# Calculated density, volume per atom and formation energy for crystals of space group P6_3/mmc

Calculated density, volume per atom and formation energy for 8 crystals of space group P6_3/mmc (PBE, Quantum ESPRESSO).

\begin{tabular}{lrrr}
\hline
crystal & density (g/cm³) & volume per atom (Å³) & formation energy (eV/atom) \\
\hline
V4ZnC3 & 6.0 & 10.5 & -0.493 \\
In2Cd2O5 & 6.5 & 15.2 & -1.270 \\
TiCuBi & 9.5 & 18.7 & 0.096 \\
PdSb & 7.5 & 25.4 & -0.150 \\
SrMnO3 & 5.0 & 12.8 & -2.245 \\
RuSi & 6.3 & 17.1 & -0.031 \\
In2Cu2O5 & 6.2 & 13.1 & -0.928 \\
Zr2VRe3 & 12.7 & 17.3 & -0.382 \\
\hline
\end{tabular}

Where the formation energy is higher, the volume per atom tends to be larger as well. V4ZnC3 goes against this: its formation energy is higher than that of In2Cd2O5 (-0.493 eV/atom against -1.270 eV/atom), yet its volume per atom of 10.5 Å³ is smaller than the 15.2 Å³ of In2Cd2O5. The highest formation energy in the table is that of TiCuBi (0.096 eV/atom), the lowest that of SrMnO3 (-2.245 eV/atom).